Here we have 9 crystals that contain germanium. Their density, formation energy and volume per atom were computed with PBEsol, using GPAW.

| crystal | structure | density (g/cm³) | formation energy (eV/atom) | volume per atom (Å³) |
|---|---|---|---|---|
| Ag5Ge2 | R-3m | 9.121 | 0.124 | 17.80 |
| CuGe2 | Fmmm | 7.373 | 0.093 | 15.68 |
| CuAuGe2 | Pmn2_1 | 9.716 | 0.058 | 17.34 |
| GeSb2Te2Se2 | Imm2 | 6.099 | -0.083 | 28.37 |
| Ta5Ge3 | P6_3/mcm | 14.175 | -0.342 | 16.44 |
| Ta2Si3Ge | C2 | 9.688 | -0.457 | 14.82 |
| CaGeN2 | I-42d | 4.452 | -0.744 | 13.12 |
| Ti3CoPt2Si2Ge | Amm2 | 9.340 | -0.885 | 14.25 |
| ZnGeO3 | R3c | 6.439 | -1.595 | 9.59 |

If you compare crystals two at a time, the one with the higher formation energy mostly also has the larger volume per atom. Look at CuGe2 and GeSb2Te2Se2 to see that the rule is not strict: CuGe2 has a higher formation energy (0.093 eV/atom against -0.083 eV/atom), but a smaller volume per atom (15.68 Å³ against 28.37 Å³).